## Crystals that contain aluminium: effective hole masses

Here we look at 12 crystals that contain aluminium. Their effective hole masses were calculated with PBEsol, using GPAW, and are collected in the table. No calculation is needed for the mean atomic mass, which is determined by the formula alone.

| crystal | structure | hole mass (mₑ) | mean atomic mass (u) |
|---|---|---|---|
| K4TaAlCl12 | R-3m | 2.058 | 44 |
| LaLuAl2O6 | R32 | 0.922 | 46 |
| Al3In2AsP4 | Imm2 | 0.389 | 51 |
| Al5As3P2 | Imm2 | 0.281 | 42 |
| Al4Sb2AsP | P3m1 | 0.262 | 57 |
| AlBSbAs | R3m | 0.216 | 59 |
| Al8Sb4As3P | I-4m2 | 0.200 | 60 |
| Al4Sb3As | Cm | 0.190 | 69 |
| Al2InP2N | I-4m2 | 0.187 | 41 |
| AlIn3As2P2 | Cmm2 | 0.137 | 73 |
| AlIn4As2P3 | Cm | 0.118 | 73 |
| Al2GaInSb4 | Pmm2 | 0.095 | 91 |

Of the crystals in the table, K4TaAlCl12 has the largest effective hole mass, 2.058 mₑ, and Al2GaInSb4 the smallest, 0.095 mₑ. Crystals with a higher mean atomic mass mostly have a smaller effective hole mass. Check Al3In2AsP4 and Al2InP2N for yourself. Al3In2AsP4 has the higher mean atomic mass (51 u, against 41 u for Al2InP2N), yet its effective hole mass (0.389 mₑ) is larger than that of Al2InP2N (0.187 mₑ).